## Properties of crystals that contain germanium: density of states near the Fermi level and net spin moment per atom

The table lists the density of states near the Fermi level and net spin moment per atom of 10 crystals that contain germanium, as calculated with PBE in GPAW.

```
crystal,DOS within 0.2 eV of the Fermi level (states/eV per atom),net moment per atom (μB)
TiCoGe2 (P4/mmm),0.693,0.05
Al2CoNi2Ge (P4mm),0.483,0.10
VGeO4 (Cmmm),0.454,0.16
Cu2GeSnO6 (R3),0.598,0.20
MnFeGe4 (I422),0.551,0.45
FeGe (P2_13),0.867,0.53
MnMoGe2 (P2_1),0.590,0.62
MgCo4Ge (P-6m2),1.686,0.69
MnFeGe2 (P2_1),0.699,0.78
FeGe (zinc blende),1.767,0.99
```

In general, the net spin moment per atom is larger where the density of states near the Fermi level is higher. Not all crystals follow this pattern. For TiCoGe2, the density of states near the Fermi level is 0.693 states/eV per atom and thus higher than the 0.551 states/eV per atom of MnFeGe4, while the net spin moment per atom of TiCoGe2 (0.05 μB) is smaller than that of MnFeGe4 (0.45 μB).